Table of band gap and ionisation energy for films with (100) faces

The unnamed code was used with PBE to calculate the band gap and ionisation energy of 10 films with (100) faces. The table gives the results.

| crystal | crystal structure | film | band gap (eV) | ionisation energy (eV) |
|---|---|---|---|---|
| HfWO4(100) | Pmn2_1 | 6.1 Å | 0.265 | 3.65 |
| Ge4Sn(100) | C2/m | 12.1 Å, H-capped | 0.373 | 4.45 |
| In5AsN4(100) | Imm2 | 5.5 Å | 0.448 | 4.93 |
| Ga6Sb2AsP3(100) | C2 | 18.4 Å | 0.670 | 4.82 |
| TiS2(100) | Pca2_1 | 12.2 Å | 0.705 | 4.69 |
| GaIn4As5(100) | Imm2 | 4.3 Å | 1.496 | 5.13 |
| TiWO5(100) | Pmn2_1 | 7.6 Å | 2.224 | 6.92 |
| CdSO4(100) | Pmn2_1 | 16.4 Å | 2.773 | 7.59 |
| GdScO3(100) | Pnma | 8.7 Å | 2.864 | 5.72 |
| Al2O3(100) | Pbcn | 3.5 Å | 2.988 | 6.10 |

The ionisation energy is highest for CdSO4(100) and lowest for HfWO4(100). The values are 7.59 eV and 3.65 eV. Where the band gap is larger, the ionisation energy is mostly higher too. TiS2(100) and In5AsN4(100) break the tendency. With 0.705 eV, the band gap of TiS2(100) is larger than the 0.448 eV of In5AsN4(100). Its ionisation energy, 4.69 eV, is lower than the 4.93 eV of In5AsN4(100). Averaged over the 5 crystals that contain oxygen, the ionisation energy is 6.00 eV. Averaged over the others, it is 4.80 eV.